# Band gaps across crystals that contain arsenic

The table below lists the band gaps of 9 crystals that contain arsenic, calculated with PBE in FLEUR. Before these calculations were made, the crystal structures had been relaxed with a different method, PBEsol. The mean atomic mass in the table is not a result of the calculations but follows directly from the formula.

```
crystal     structure  band gap (eV)  mean atomic mass (u)
FeAs2            Pnnm          0.280                    69
ZnSnAsP    I2_12_12_1          0.389                    72
Al3InAs4        P-43m          1.367                    62
Al2GaAsP2        P3m1          1.204                    43
AlGaAsP          Pmm2          1.251                    51
ScTaAlAs           Pm          0.000                    82
SnAs        rock salt          0.000                    97
In4Sb3As        P-43m          0.000                   112
ZrRuAs          P-62m          0.000                    89
```

The table suggests that the band gap generally runs against the mean atomic mass: crystals whose mean atomic mass is higher mostly have a band gap that is smaller. Al3InAs4 is one case that doesn't fit. Its mean atomic mass of 62 u is higher than the 43 u of Al2GaAsP2. Its band gap of 1.367 eV is larger than the 1.204 eV of Al2GaAsP2. For the 4 crystals that contain aluminium, the mean band gap is 0.956 eV, and for all the others it is 0.134 eV.